### Crystals of space group R3m: mean nearest-neighbour distance and density

Listed: mean nearest-neighbour distance and density of 12 crystals of space group R3m, computed with PBEsol in VASP. The mean atomic mass column is fixed by composition and is not a result of the calculations.

```
crystal     mean atomic mass (u)  mean nearest-neighbour distance (Å)  density (g/cm³)
CdCuSe2                    83.47                                2.435             5.88
Ga4Sb2AsP                  78.54                                2.484             5.23
SiGe2Sn                    73.01                                2.459             4.90
Ga7SbAs5P                  72.53                                2.444             5.21
InCuAsCl                   72.18                                2.418             4.86
Zn4SnSe2S3                 63.44                                2.397             4.65
Si8Sn5C                    59.30                                2.389             4.22
NbC                        52.46                                2.067             6.33
MgSnCS                     46.77                                2.212             3.86
Al5As4N                    44.86                                2.285             3.68
MnFeSO                     39.71                                2.203             5.62
MgZn4O5                    36.58                                1.972             5.13
```

The mean nearest-neighbour distance ranges from 1.972 Å for MgZn4O5 to 2.484 Å for Ga4Sb2AsP. Where the mean nearest-neighbour distance is larger, the mean atomic mass is usually higher as well. Compare SiGe2Sn (mean nearest-neighbour distance 2.459 Å, mean atomic mass 73.01 u) with CdCuSe2 (mean nearest-neighbour distance 2.435 Å, mean atomic mass 83.47 u). SiGe2Sn has the larger mean nearest-neighbour distance, yet the lower mean atomic mass.